This table contains degree of spin polarisation near the Fermi level, density of states near the Fermi level and net spin moment per atom of 9 crystals that contain aluminium, computed at the PBEsol level with FLEUR. The crystal structures had been relaxed beforehand with PBE.

```
crystal    structure  degree of spin polarisation (%)  DOS within 0.2 eV of the Fermi level (states/eV per atom)  net moment per atom (μB)
TiAl2PbO6      P-3m1                             47.1                                                        0.3                      0.02
La2AlNiO6        R-3                             99.9                                                        0.3                      0.10
Al4Co           R-3m                             18.0                                                        0.5                      0.11
Al3Co4Si          R3                              0.8                                                        0.9                      0.12
TiAlCoPt        Pmmm                             26.9                                                        0.7                      0.22
TiAlCoIr        P4mm                             25.0                                                        0.7                      0.23
AlNi6Ru       P4/mmm                             14.0                                                        1.2                      0.40
AlCo2Ni         Pmmm                             70.6                                                        1.3                      0.69
Mn6AlGe       P4/mmm                             36.9                                                        1.2                      1.26
```

Averaged over the 3 crystals that contain titanium, the density of states near the Fermi level is 0.6 states/eV per atom. The remaining crystals average 0.9 states/eV per atom. In general, the density of states near the Fermi level is higher where the net spin moment per atom is larger. Not all crystals follow this pattern. For TiAlCoIr, the net spin moment per atom is 0.23 μB and thus larger than the 0.12 μB of Al3Co4Si, while the density of states near the Fermi level of TiAlCoIr (0.7 states/eV per atom) is lower than that of Al3Co4Si (0.9 states/eV per atom).

The synthesis of all of these crystals is not shown to be possible by such calculations. Some exist only on paper.